Calculations with rev-vdW-DF2 in CP2K provide the band gap, volume per atom and effective electron mass of 6 crystals of three elements, which are set out in the table below. Whereas the other quantities were calculated, the mean atomic mass is obtained directly from the formula of each crystal.

```
crystal                     mean atomic mass (u)  band gap (eV)  volume per atom (Å³)  electron mass (mₑ)
Hg2IF (I4mm)                                 137          1.535                 30.25                 0.6
RbCdBr3 (cubic perovskite)                    88          0.656                 33.68                 0.1
ZrSiO4 (Pmc2_1)                               31          4.384                 17.48                 1.5
LuGaO3 (R3m)                                  59          1.176                 12.98                 0.2
ZnIn2Se4 (I-4)                                87          0.810                 27.56                 0.1
HfPbO3 (cubic perovskite)                     87          2.378                 14.06                 0.3
```

There is a general tendency for the effective electron mass to increase along with the band gap: a larger band gap usually goes together with a larger effective electron mass. The comparison between HfPbO3 and Hg2IF does not fit this picture. The band gap of HfPbO3 is 2.378 eV, larger than the 1.535 eV of Hg2IF, but the effective electron mass of HfPbO3 is smaller, at 0.3 mₑ compared with 0.6 mₑ.